We report the maximum atomic spin moment, mean nearest-neighbour distance, Fermi velocity and density of 10 crystals of space group Imm2. All values were computed with PBEsol in VASP.

```
crystal	max. spin moment of an atom (μB)	mean nearest-neighbour distance (Å)	mean Fermi velocity (×10⁵ m/s)	density (g/cm³)
CoRu3	0.51	2.561	3.86	11.953
ZrVN2	0.41	2.130	2.02	6.816
CoAg3	1.67	2.722	2.63	10.444
FeNiPt	2.82	2.556	3.35	13.809
CoCuAg	1.58	2.557	2.25	9.873
HfVN2	0.44	2.130	2.02	10.541
CoNiCu2	1.55	2.456	2.45	9.348
CoNiPt	1.82	2.532	3.23	14.298
Co2NiCu	1.63	2.452	2.56	9.379
CoPdPt	1.97	2.626	3.45	14.741
```

Among these crystals, the maximum atomic spin moment is largest for FeNiPt (2.82 μB). It is smallest for ZrVN2 (0.41 μB). A higher density usually goes with a larger maximum atomic spin moment in this set.

An exception appears for CoRu3 and Co2NiCu. Their densities are 11.953 g/cm³ and 9.379 g/cm³, so the density of CoRu3 is higher. Their maximum atomic spin moments are 0.51 μB and 1.63 μB, so the maximum atomic spin moment of CoRu3 is smaller. The mean maximum atomic spin moment is 2.20 μB over the 3 crystals that contain platinum. It is 1.11 μB over the remaining crystals.